We calculate the band gaps of 10 crystals that contain barium with DD-RSH-CAM, using VASP 6.6.1, and collect the results below. We relax all structures with HSE06 before these calculations. The mean atomic mass column reflects the formula of each crystal, not a computed value.

| crystal | band gap (eV) | mean atomic mass (u) |
|---|---|---|
| BaSe (CsCl type) | 2.3 | 108 |
| BaHfN2 (P4/nmm) | 2.5 | 86 |
| BaPb3O4 (I4mm) | 3.3 | 103 |
| BaNbNO2 (P4mm) | 3.4 | 55 |
| BaSnO3 (cubic perovskite) | 3.9 | 61 |
| BaSnO3 (R-3) | 5.7 | 61 |
| Ba2ScTaO6 (Fm-3m) | 5.9 | 60 |
| BaZrO3 (I4/mcm) | 5.9 | 55 |
| Ba2ZrSnO6 (Fm-3m) | 7.4 | 58 |
| BaReF6 (R-3m) | 7.7 | 55 |

Crystals with a higher mean atomic mass mostly have a smaller band gap. One exception is Ba2ScTaO6 compared with BaNbNO2. Its mean atomic mass is higher (60 u against 55 u), while its band gap is larger (5.9 eV against 3.4 eV).